The table summarizes LDA results from VASP for the density of states near the Fermi level, mean nearest-neighbour distance and work function of 10 films with (100) faces.

<table>
<tr><th>crystal</th><th>crystal structure</th><th>film</th><th>DOS within 0.2 eV of the Fermi level (states/eV per atom)</th><th>mean nearest-neighbour distance (Å)</th><th>work function (eV)</th></tr>
<tr><td>NiRu(100)</td><td>C2/m</td><td>16.7 Å</td><td>1.2</td><td>2.50</td><td>5.3</td></tr>
<tr><td>PdSe2(100)</td><td>Pa-3</td><td>12.4 Å</td><td>0.5</td><td>2.45</td><td>5.1</td></tr>
<tr><td>Ru5Si3(100)</td><td>Pbam</td><td>10.4 Å</td><td>0.9</td><td>2.38</td><td>4.8</td></tr>
<tr><td>AlNi2Bi(100)</td><td>Pmn2_1</td><td>5.9 Å</td><td>0.6</td><td>2.41</td><td>4.7</td></tr>
<tr><td>CaMoS2Cl(100)</td><td>I-4m2</td><td>5.7 Å</td><td>0.5</td><td>2.40</td><td>4.6</td></tr>
<tr><td>TaAl2Ni(100)</td><td>I-4m2</td><td>5.6 Å</td><td>0.7</td><td>2.57</td><td>4.5</td></tr>
<tr><td>NbW(100)</td><td>Cmmm</td><td>6.4 Å</td><td>1.8</td><td>2.63</td><td>4.2</td></tr>
<tr><td>YB4(100)</td><td>P4/mbm</td><td>10.5 Å</td><td>0.2</td><td>1.85</td><td>4.0</td></tr>
<tr><td>Sc2Ni2Sn(100)</td><td>P4/mbm</td><td>3.5 Å</td><td>0.6</td><td>2.44</td><td>3.5</td></tr>
<tr><td>Zr6CN5(100)</td><td>C2/m</td><td>14.5 Å</td><td>0.4</td><td>2.22</td><td>3.0</td></tr>
</table>

The largest mean nearest-neighbour distance in the table belongs to NbW(100) (2.63 Å), and the smallest to YB4(100) (1.85 Å). The density of states near the Fermi level and the mean nearest-neighbour distance tend to rise together, with a higher density of states near the Fermi level generally accompanied by a larger mean nearest-neighbour distance. Ru5Si3(100) does not fit this tendency: its density of states near the Fermi level is higher than that of PdSe2(100) (0.9 states/eV per atom against 0.5 states/eV per atom), yet its mean nearest-neighbour distance is smaller (2.38 Å against 2.45 Å).